For 9 crystals of space group R-3m that contain tin, we calculated the volume per atom, maximum atomic spin moment and formation energy with PBE in VASP 6.6.1, and the results are collected in the table below. From the formula alone, the mean atomic mass is fixed, so it is not a computed result.

```
crystal       volume per atom (Å³)  mean atomic mass (u)  max. spin moment of an atom (μB)  formation energy (eV/atom)
Co3Pd3Sn2                     15.1                    92                               1.7                      -0.096
Mn5CoPd10Sn4                  16.1                    94                               4.0                      -0.299
Co6CuSn4                      14.9                    81                               0.9                       0.138
MgV3Sn                        17.6                    59                               0.0                       0.142
Rb4Ni7Sn2                     24.7                    76                               0.7                       0.314
Mn2GaAg4Sn                    17.7                    91                               3.9                       0.127
Mn7Ni8Sn                      12.8                    61                               3.5                      -0.050
Rb4Ni6AuSn2                   25.4                    87                               0.5                       0.224
GaNi3Sn                       14.4                    73                               0.0                      -0.295
```

A higher formation energy is, for most entries, accompanied by a larger volume per atom. For Mn7Ni8Sn and Mn5CoPd10Sn4, the trend does not hold: the formation energy is -0.050 eV/atom for Mn7Ni8Sn and -0.299 eV/atom for Mn5CoPd10Sn4, whereas the volume per atom is 12.8 Å³ and 16.1 Å³, respectively, so the volume per atom of Mn7Ni8Sn is smaller. At 0.314 eV/atom, the formation energy of Rb4Ni7Sn2 is the highest in the table. That of Mn5CoPd10Sn4, -0.299 eV/atom, is the lowest.